Calculated lattice parameter c, elastic constant C44, elastic constant C13 and mean nearest-neighbour distance of crystals with the rutile structure that contain oxygen

This entry gives the calculated lattice parameter c, elastic constant C44, elastic constant C13 and mean nearest-neighbour distance for 6 crystals with the rutile structure that contain oxygen, obtained with SevenNet-0 in SevenNet.

\begin{tabular}{lrrrr}
\hline
crystal & c (Å) & C44 (GPa) & C13 (GPa) & mean nearest-neighbour distance (Å) \\
\hline
IrO2 & 3.1853 & 59.0 & 247 & 1.98 \\
NbO2 & 2.9093 & 59.5 & 163 & 2.03 \\
SnO2 & 3.2420 & 74.3 & 129 & 2.09 \\
HfO2 & 3.2285 & 91.0 & 137 & 2.10 \\
GeO2 & 2.9089 & 117.2 & 149 & 1.90 \\
SiO2 & 2.6945 & 214.9 & 202 & 1.78 \\
\hline
\end{tabular}

The table shows a tendency for the lattice parameter c to be larger when the mean nearest-neighbour distance is larger. Compared with IrO2, NbO2 has a larger mean nearest-neighbour distance (2.03 Å against 1.98 Å) and still a lattice parameter c that is smaller (2.9093 Å against 3.1853 Å). The mean nearest-neighbour distance ranges from 1.78 Å for SiO2 to 2.10 Å for HfO2. In the series SiO2 1.78 Å, GeO2 1.90 Å, SnO2 2.09 Å, one element moves down its group of the periodic table, and the mean nearest-neighbour distance rises at each step.